Calculations with r2SCAN in VASP give the band gap on the k-point mesh and net spin moment per atom of the 8 crystals of space group R-3m that contain oxygen listed in the table below. A word on the structures: they were relaxed with PBE+U before the calculations reported here. Zero stands for any gap under 0.1 eV.

| crystal | gap on the k-point mesh (eV) | net moment per atom (μB) |
|---|---|---|
| Cs2MnSe2O6 | 3.4 | 0.00 |
| K2VB2O6 | 0.6 | 0.09 |
| Mn2Co3CuO8 | 0.5 | 0.00 |
| Ba2VTeO6 | 0.5 | 0.00 |
| Rb2CrMo3O12 | 0.2 | 0.11 |
| Mn5SbO8 | 0.0 | 0.29 |
| SrV3NiO8 | 0.0 | 0.39 |
| Na2Mn3InO8 | 0.0 | 0.71 |

The net spin moment per atom tends to run against the band gap on the k-point mesh. Crystals whose band gap on the k-point mesh is larger mostly show a smaller net spin moment per atom, though not in every case. The tendency does not hold for K2VB2O6 and Mn2Co3CuO8. Here the crystal with the larger band gap on the k-point mesh, K2VB2O6 (0.6 eV against 0.5 eV), has the larger net spin moment per atom: 0.09 μB against 0.00 μB.